## Calculated maximum zone-centre phonon frequency without LO shift, longitudinal speed of sound, mean nearest-neighbour distance and elastic constant C12 for crystals of space group I-4m2

The table below lists the maximum zone-centre phonon frequency without LO shift, longitudinal speed of sound, mean nearest-neighbour distance and elastic constant C12 of 9 crystals of space group I-4m2, calculated with SevenNet-l3i5+D3(BJ) in SevenNet.

```
crystal     max. phonon at Γ, no LO shift (cm⁻¹)  longitudinal speed of sound (km/s)  mean nearest-neighbour distance (Å)  C12 (GPa)
Mg2CdHg2S5                                 347.9                               3.873                               2.4938       39.0
Zn5TeSe2S2                                 295.7                               4.407                               2.4191       40.3
Mg7Se2S5                                   397.7                               5.650                               2.4594       36.4
Hf2SiSnO8                                  929.9                               6.357                               1.8489       91.4
ScTaO4                                     665.0                               6.357                               2.0013      100.9
SiGeSn2O8                                  954.0                               7.265                               1.7670       70.8
HfSi2SnO8                                  988.7                               7.413                               1.7147       65.4
LuNbSi2O8                                 1037.0                               7.806                               1.7177       89.6
Ti2SiGeO8                                  955.9                               8.981                               1.7398      162.3
```

As a rule, a higher longitudinal speed of sound goes with a higher elastic constant C12 in this table, with some exceptions. HfSi2SnO8 and Hf2SiSnO8 go against this. The longitudinal speed of sound of HfSi2SnO8 is higher (7.413 km/s against 6.357 km/s), but its elastic constant C12 is lower than that of Hf2SiSnO8 (65.4 GPa against 91.4 GPa). Ti2SiGeO8 has the highest elastic constant C12 in the table, 162.3 GPa, and Mg7Se2S5 the lowest, 36.4 GPa. For the 3 crystals that contain sulfur, the average elastic constant C12 is 38.6 GPa. For all the others it is 96.7 GPa.